# Sommerfeld coefficient, quasiparticle mass enhancement and maximum lasting d-shell moment in crystals of space group P4/nmm

Using w2dynamics 1.1.5 on the bands of Quantum ESPRESSO 7.5 and the PBEsol+DMFT method, we computed the Sommerfeld coefficient, quasiparticle mass enhancement and maximum lasting d-shell moment for 6 crystals of space group P4/nmm, and the table gathers them in one place. Before these calculations, each structure was relaxed with another method, r2SCAN. The calculations assume a paramagnet at 600 K. Unlike the other columns, the mean atomic mass requires no calculation of the crystal. The formula alone fixes it.

| crystal | Sommerfeld coefficient γ (mJ/(K²·mol of atoms)) | mass enhancement | mean atomic mass (u) | max. lasting moment of a d shell (μB) |
|---|---|---|---|---|
| TiVAs | 2.087 | 1.341 | 57.9 | 0.3 |
| TaVSi | 2.528 | 1.391 | 86.7 | 0.5 |
| NbPd | 2.226 | 1.132 | 99.7 | 0.1 |
| TiCuW | 1.412 | 1.080 | 98.4 | 0.1 |
| TiHg | 4.785 | 1.392 | 124.2 | 0.4 |
| TaRuN | 1.673 | 1.224 | 98.7 | 0.2 |

The quasiparticle mass enhancement ranges from 1.080 for TiCuW up to 1.392 for TiHg. The maximum lasting d-shell moment and the quasiparticle mass enhancement are broadly linked, in that crystals with a larger maximum lasting d-shell moment mostly show a larger quasiparticle mass enhancement. The tendency does not hold everywhere. Compared with TiHg, TaVSi has a larger maximum lasting d-shell moment (0.5 μB against 0.4 μB) but a smaller quasiparticle mass enhancement (1.391 against 1.392).